### Calculated shear modulus, bulk modulus and onset of strong absorption for a set of crystals of three elements

The table lists 7 crystals of three elements. For each, the shear modulus, bulk modulus and onset of strong absorption come from HSE06 calculations run in VASP.

| crystal | structure | shear modulus (GPa) | bulk modulus (GPa) | onset of absorption above 10 per μm (eV) |
|---|---|---|---|---|
| MgPbP2 | I-42d | 26.4 | 56.19 | 2.06 |
| GaCuSe2 | I-42d | 31.1 | 65.35 | 2.75 |
| MgSiAs2 | I-42d | 32.6 | 66.79 | 3.02 |
| CdGeP2 | I-42d | 40.1 | 74.65 | 2.64 |
| MgSiP2 | I-42d | 38.2 | 80.44 | 3.55 |
| B2AsP | P-4m2 | 156.1 | 159.01 | 4.27 |
| SrTiO3 | cubic perovskite | 124.6 | 192.82 | 4.15 |

As a tendency, a higher bulk modulus goes with a higher onset of strong absorption. Not every pair follows the tendency. CdGeP2 has a higher bulk modulus than GaCuSe2 (74.65 GPa against 65.35 GPa), yet its onset of strong absorption of 2.64 eV is lower than the 2.75 eV of GaCuSe2. The onset of strong absorption is highest for B2AsP (4.27 eV) and lowest for MgPbP2 (2.06 eV).